### Crystals that contain selenium: minimum direct gap and maximum zone-centre phonon frequency without LO shift

Each row of the table is one of 14 crystals that contain selenium. The columns give the minimum direct gap and maximum zone-centre phonon frequency without LO shift. These are results of r2SCAN+D3(BJ) calculations in GPAW.

| crystal | minimum direct gap (eV) | max. phonon at Γ, no LO shift (cm⁻¹) |
|---|---|---|
| HfSe2 (CdI2 type) | 1.8 | 224.7 |
| InSe (P-6m2) | 0.8 | 228.6 |
| GeSn2Se6 (P-31m) | 1.0 | 268.9 |
| In2SeS (R3m) | 1.0 | 270.0 |
| GaInSe2 (R3m) | 0.9 | 274.9 |
| GaSe (P6_3/mmc) | 1.5 | 318.5 |
| Ga2SeS (R3m) | 1.8 | 349.1 |
| Ga2SeS (P-3m1) | 1.8 | 354.4 |
| Ga2SeS (P-6m2) | 1.7 | 359.5 |
| WSeS (P6_3mc) | 1.8 | 422.4 |
| Mo2Se3S (P3m1) | 1.2 | 436.9 |
| AlSe (P-6m2) | 2.7 | 465.5 |
| Al2SeS (P-3m1) | 2.7 | 483.1 |
| Al2SeS (P-6m2) | 2.7 | 486.9 |

No crystal in the table has a maximum zone-centre phonon frequency without LO shift above that of Al2SeS (P-6m2), which is 486.9 cm⁻¹. No crystal has one below that of HfSe2, which is 224.7 cm⁻¹. The minimum direct gap and the maximum zone-centre phonon frequency without LO shift tend to rise together. There may be exceptions. An exception is HfSe2. Its minimum direct gap of 1.8 eV is larger than the 1.2 eV of Mo2Se3S. Its maximum zone-centre phonon frequency without LO shift of 224.7 cm⁻¹ is lower than the 436.9 cm⁻¹ of Mo2Se3S. Group the crystals by whether they contain aluminium. There are 3 that do, with a mean maximum zone-centre phonon frequency without LO shift of 478.5 cm⁻¹. The others have a mean maximum zone-centre phonon frequency without LO shift of 318.9 cm⁻¹.